Results for crystals that contain oxygen: band gap, mean nearest-neighbour distance and density

This table gives the band gap, mean nearest-neighbour distance and density of 8 crystals that contain oxygen. The values are results of calculations with AM05 in SIESTA.

| crystal | band gap (eV) | mean nearest-neighbour distance (Å) | density (g/cm³) |
|---|---|---|---|
| Hg2O (Pn-3m) | 0.000 | 2.2187 | 10.30 |
| AgNbO3 (cubic perovskite) | 1.287 | 2.1433 | 6.66 |
| SrTiO3 (R3m) | 1.909 | 2.0704 | 5.12 |
| Li2NbSbO6 (Amm2) | 1.171 | 1.9152 | 3.68 |
| AlCuO2 (R-3m) | 1.929 | 1.8731 | 5.08 |
| Li2NbVO6 (Amm2) | 2.230 | 1.8233 | 3.16 |
| V2Mn2O7 (C2/m) | 0.146 | 1.7976 | 4.02 |
| SiGe2PbO8 (P3m1) | 0.624 | 1.7155 | 3.06 |

In this table, the band gap and the density show no clear relation. The band gap spans a range from 0.000 eV for Hg2O to 2.230 eV for Li2NbVO6. The results say nothing about whether every crystal here can be made. Several may exist only on paper.